I ran MACE-MPA-0 calculations in MACE 0.3.16 for 10 manganese-doped crystals that contain nitrogen, and the table collects the resulting distance to the site's neighbours and change in volume per atom.

```
crystal	crystal structure	defect	mean distance to neighbours (Å)	change in volume (%)
Hf3N4	I-43d	Mn-doped, cell of 28 atoms	2.32	0.233
ZrWN2	P-6m2	Mn-doped, cell of 32 atoms	2.30	-0.798
YScN2	P3m1	Mn-doped, cell of 36 atoms	2.27	-1.152
YSc3AlN5	Cm	Mn-doped, cell of 30 atoms	2.15	-1.775
Li4NCl	C2/m	Mn-doped, −1.5% biaxial strain in the (10-10) plane, cell of 24 atoms	2.13	1.574
CrWMo2N4	P-3m1	Mn-doped, cell of 32 atoms	2.10	-0.070
TiWN2	P-6m2	Mn-doped, cell of 36 atoms	2.10	-0.971
AlN	wurtzite	Mn-doped, cell of 72 atoms	2.03	0.468
Ge3N4	P6_3/m	Mn-doped, cell of 42 atoms	1.87	0.337
VFe2N3	P3m1	Mn-doped, cell of 24 atoms	1.85	-1.453
```

Comparing the change in volume per atom with the distance to the site's neighbours across the table, no obvious trend shows up. Mn-doped Li4NCl has the largest change in volume per atom, at 1.574 %, while Mn-doped YSc3AlN5 has the smallest, at -1.775 %.